The 13 crystals that contain arsenic in the table come with their formation energy and density. These are r2SCAN results from the unnamed code.

```
crystal             formation energy (eV/atom)  density (g/cm³)
Hg3As2 (Pn-3m)                          0.3313            9.176
Ga5Sb4As (P4/mmm)                       0.2576            6.789
GaBSbAs (P3m1)                          0.1538            5.552
Si2SnPbAs2P2 (Cm)                       0.0814            6.183
MgTl2As2 (R-3m)                        -0.1583            7.298
Ga4Sb2AsP (Cm)                         -0.2983            5.197
CdHgAsBr (R3m)                         -0.3340            6.118
Ga6Sb2AsP3 (Pm)                        -0.3600            4.927
Al6Sb3As2P (P31m)                      -0.4048            3.825
NaScBi2As2 (Pmm2)                      -0.4577            6.807
AlGa2AsP2 (C222_1)                     -0.5631            3.974
Al2AsP (Ima2)                          -0.6837            3.061
Ca3ZrAs2C (P-6m2)                      -0.6923            3.623
```

The highest formation energy in the table belongs to Hg3As2, at 0.3313 eV/atom. The lowest belongs to Ca3ZrAs2C, at -0.6923 eV/atom. Crystals with a higher formation energy mostly have a higher density as well. Compare GaBSbAs (formation energy 0.1538 eV/atom, density 5.552 g/cm³) with NaScBi2As2 (formation energy -0.4577 eV/atom, density 6.807 g/cm³). Here the crystal with the higher formation energy has the lower density. Ga5Sb4As and MgTl2As2 are another exception. Ga5Sb4As has the higher formation energy, with 0.2576 eV/atom against -0.1583 eV/atom. Yet its density is lower, with 6.789 g/cm³ against 7.298 g/cm³.